### Single layers: calculated energy above the bulk, band gap and density of states near the Fermi level

The energy above the bulk, band gap and density of states near the Fermi level of 8 single layers were calculated with vdW-DF-cx in SIESTA, and the results are collected in the following table.

```
crystal    energy above the bulk (J/m²)  band gap (eV)  DOS within 0.2 eV of the Fermi level (states/eV per atom)
Al2CuS4                           0.848            0.0                                                      0.385
In2BiSb                           0.765            0.0                                                      0.239
Pt3Te2Se4                         0.601            0.0                                                      0.266
Nb2PdS6                           0.438            0.0                                                      0.160
SnTeS                             0.422            0.0                                                      0.422
Hg2PI                             0.357            0.0                                                      0.034
ScGeSbSe4                         0.353            0.0                                                      0.365
YCBr                              0.249            0.0                                                      0.263
```

The energy above the bulk is highest for Al2CuS4, at 0.848 J/m², and lowest for YCBr, at 0.249 J/m². No clear connection between the energy above the bulk and the density of states near the Fermi level can be read from these values. Compare Hg2PI and ScGeSbSe4. Their energy above the bulk is almost equal (0.357 J/m² and 0.353 J/m²), while the density of states near the Fermi level is 0.034 states/eV per atom for the first and 0.365 states/eV per atom for the second.